## Calculated band gap and mean nearest-neighbour distance of crystals that contain cadmium

Using PBEsol as implemented in Quantum ESPRESSO, we obtain the band gap and mean nearest-neighbour distance of 15 crystals that contain cadmium, shown in the table.

```
crystal      structure  band gap (eV)  mean nearest-neighbour distance (Å)
Mg2CdS3          I-4m2           2.34                                2.459
CdSiH2O4            Pm           2.27                                1.385
Mg2CdO3             R3           1.52                                2.005
CdPbS2              Cm           0.84                                2.759
Zn2Cd4Se3S3         Pm           0.75                                2.465
ZnCdSe2         P6_3mc           0.60                                2.492
ZnCd5Se6            R3           0.57                                2.554
CdPb3S4           R-3m           0.50                                2.862
Cd4Te3S             Cm           0.30                                2.674
Cd3HgTe3Se         R3m           0.00                                2.754
Li3Cd            Fm-3m           0.00                                2.846
La3Cd2Hg         P-3m1           0.00                                3.314
La3CdHg2         P-3m1           0.00                                3.287
Cd2Pb3Te4Se       R-3m           0.00                                3.043
CdHg3Se4           R3m           0.00                                2.651
```

The largest mean nearest-neighbour distance belongs to La3Cd2Hg, with 3.314 Å. At the other end, the mean nearest-neighbour distance of CdSiH2O4 is smallest, with 1.385 Å. In most cases, the crystal with the larger band gap has the smaller mean nearest-neighbour distance. CdPb3S4 departs from this trend: its band gap is larger than that of CdHg3Se4 (0.50 eV against 0.00 eV), yet its mean nearest-neighbour distance is larger (2.862 Å against 2.651 Å).